For 10 point defects in crystals that contain sulfur, the table gives the defect formation energy and gap between filled and empty levels. These are calculated values, obtained with r2SCAN in GPAW 26.7.0.

```
crystal     crystal structure                                             defect  defect formation energy (eV)  gap between filled and empty levels (eV)
CoSbS                   P2_13                 S-on-Sb antisite, cell of 24 atoms                          0.50                                      0.00
AlInS3               P6_3/mmc                  In interstitial, cell of 31 atoms                          2.58                                      0.00
Zr2Sn2SeS7                 Cm   Sn-on-S antisite (site 2 of 5), cell of 24 atoms                          1.35                                      0.00
RuS2                     Pa-3                 S-on-Ru antisite, cell of 24 atoms                          7.17                                      0.00
ZrSnSe2S2                  Cm                 S-on-Sn antisite, cell of 24 atoms                          2.64                                      0.23
ZnCd3S4                 P-43m                        S vacancy, cell of 31 atoms                          2.87                                      2.23
FeS2                     Pnnm                  Fe interstitial, cell of 25 atoms                          3.10                                      0.00
Y2CS                     R-3m                   S interstitial, cell of 29 atoms                          1.28                                      0.49
RuGeS                  Pmn2_1                       Ge vacancy, cell of 23 atoms                          3.15                                      0.03
Cd5HgS6                  P3m1  Hg-on-Cd antisite (site 4 of 5), cell of 36 atoms                          1.15                                      1.03
```

The defect formation energy ranges from 0.50 eV for the S-on-Sb antisite in CoSbS up to 7.17 eV for the S-on-Ru antisite in RuS2. In this table, the defect formation energy and the gap between filled and empty levels show no clear relation to each other.

We consider neutral defects only, with energies for atoms exchanged with the pure elements.